## Change in volume per atom and distance to the site's neighbours in a set of point defects in crystals that contain molybdenum

For 9 point defects in crystals that contain molybdenum, I computed the change in volume per atom and distance to the site's neighbours with VASP at the PBE+D3(BJ) level, and the results are collected in the following table.

```
crystal    crystal structure                                          defect  change in volume (%)  mean distance to neighbours (Å)
WMoS4                  P-6m2  25% As, −3% biaxial strain in the (0001) plane                   3.7                           2.6780
TaMo3S8                 Imm2                                        6.25% Sb                   1.1                           2.7607
Mo2Se3S                 P3m1                      Cl-doped, cell of 24 atoms                   0.2                           2.5081
VMoSe2S2               P-6m2                                          25% Cl                   1.3                           2.4121
WMoTe2S2                P3m1                      Sc-doped, cell of 24 atoms                   1.6                           2.6796
WMoSe4                 P-3m1                                        12.5% Bi                   3.1                           2.9573
W3MoSe4S4              P-6m2                                           25% P                  -2.1                           2.4165
Mo4Se5S3                  Cm                                           10% P                  -1.7                           2.4043
Mo2TeSe2S               P3m1                                          25% Sb                   6.2                           2.9518
```

- Of the crystals in the table, Mo2TeSe2S with 25% Sb has the largest change in volume per atom (6.2 %) and W3MoSe4S4 with 25% P the smallest (-2.1 %).
- As a tendency, the change in volume per atom and the distance to the site's neighbours rise together: the crystals whose change in volume per atom is larger are mostly those whose distance to the site's neighbours is larger.
- The tendency does not hold for WMoS4 with 25% As and TaMo3S8 with 6.25% Sb. The change in volume per atom is 3.7 % for WMoS4 with 25% As and 1.1 % for TaMo3S8 with 6.25% Sb, so it is larger for WMoS4 with 25% As, whereas the distance to the site's neighbours of WMoS4 with 25% As (2.6780 Å) is smaller than that of TaMo3S8 with 6.25% Sb (2.7607 Å).
- VMoSe2S2 with 25% Cl and Cl-doped Mo2Se3S form another exception. In my results the change in volume per atom of VMoSe2S2 with 25% Cl is 1.3 % and that of Cl-doped Mo2Se3S is 0.2 %, making it the larger change in volume per atom of the two. The distance to the site's neighbours of VMoSe2S2 with 25% Cl, however, is 2.4121 Å, which is smaller than the 2.5081 Å found for Cl-doped Mo2Se3S.